We calculated the mean nearest-neighbour distance, density and formation energy of 14 crystals that contain bromine with PET-OMAD-S, running the calculations in UPET. The table gathers the results. The mean atomic mass is listed for convenience. It is taken from the formula, not from the calculations.

```
crystal               mean nearest-neighbour distance (Å)  density (g/cm³)  mean atomic mass (u)  formation energy (eV/atom)
Cs2PtBr6 (Fm-3m)                                   2.7614            5.217                   104                      -1.196
CsAsBr4 (Cmmm)                                     2.7683            3.690                    88                      -0.935
Cs2PdBr4 (P4/mmm)                                  2.7822            4.038                    99                      -1.317
Ca4IBr7 (Cm)                                       2.8798            3.572                    71                      -2.109
LuBr2 (fluorite)                                   2.9421            7.089                   112                      -1.283
Ca4SiIBr3 (P-43m)                                  2.9478            2.786                    62                      -1.227
Rb2SnI3Br3 (Fmm2)                                  2.9823            4.429                   101                      -1.172
Ca4SiI3Br (P-43m)                                  3.0026            3.041                    72                      -1.091
CsGeIBr2 (P4/mmm)                                  3.0042            4.665                    98                      -1.146
TlPbBr3 (Pnma)                                     3.0665            6.729                   130                      -0.982
CsKAgBiI5Br (Imm2)                                 3.0764            4.853                   120                      -0.987
CsAgPb2Br6 (P4/mmm)                                3.0917            4.862                   113                      -0.845
CsPbI2Br (Pmmm)                                    3.2734            5.123                   135                      -1.198
Cs3Rb3IBr2Cl3 (Cmm2)                               3.4723            4.146                    87                      -1.855
```

The highest density belongs to LuBr2 (7.089 g/cm³), the lowest to Ca4SiIBr3 (2.786 g/cm³). Sort the rows by density and the mean atomic mass mostly climbs along with it, so a higher density usually means a higher mean atomic mass. The trend breaks for Cs2PtBr6 and CsKAgBiI5Br: Cs2PtBr6 has a higher density (5.217 g/cm³, against 4.853 g/cm³ for CsKAgBiI5Br), but the mean atomic mass of Cs2PtBr6 is lower, at 104 u against 120 u. It may seem odd that CsKAgBiI5Br is less dense than Cs2PtBr6 even though its atoms are heavier. The reason is that they take up more room, with a volume per atom of 41.174 Å³ against 33.253 Å³. Even with nearly equal density, at 5.217 g/cm³ for Cs2PtBr6 and 5.123 g/cm³ for CsPbI2Br, the two crystals differ clearly in mean atomic mass, which is 104 u and 135 u.